# Ionisation energy and band gap of films that contain carbon: calculated values

For 7 films that contain carbon, I calculated the ionisation energy and band gap with HSE06 in VASP 6.6.1. The results are in the table below. For the structures themselves, I relied on an earlier relaxation with r2SCAN.

```
crystal,crystal structure,film,ionisation energy (eV),band gap (eV)
YCN(010),C2/m,9.3 Å,3.260,1.12
TiSiC2(11-20),P3m1,4.9 Å,4.559,1.18
Mg2C(110),antifluorite,15.3 Å,4.317,1.32
CdCN2(10-10),R-3m,6.1 Å,5.903,1.62
CaC2(001),I4/mmm,15.8 Å,7.030,2.88
SiC(10-10),wurtzite,"8.0 Å, H-capped",5.605,3.98
RbSrCO3F(11-20),P-6m2,7.9 Å,6.483,4.97
```

Crystals with a larger band gap tend, on the whole, to have a higher ionisation energy as well. For Mg2C(110) and TiSiC2(11-20) the tendency is reversed. The band gap is 1.32 eV for Mg2C(110) and 1.18 eV for TiSiC2(11-20), while the ionisation energy is 4.317 eV and 4.559 eV, so that the ionisation energy of Mg2C(110) is lower despite its larger band gap. The highest ionisation energy belongs to CaC2(001) (7.030 eV), and the lowest ionisation energy to YCN(010) (3.260 eV).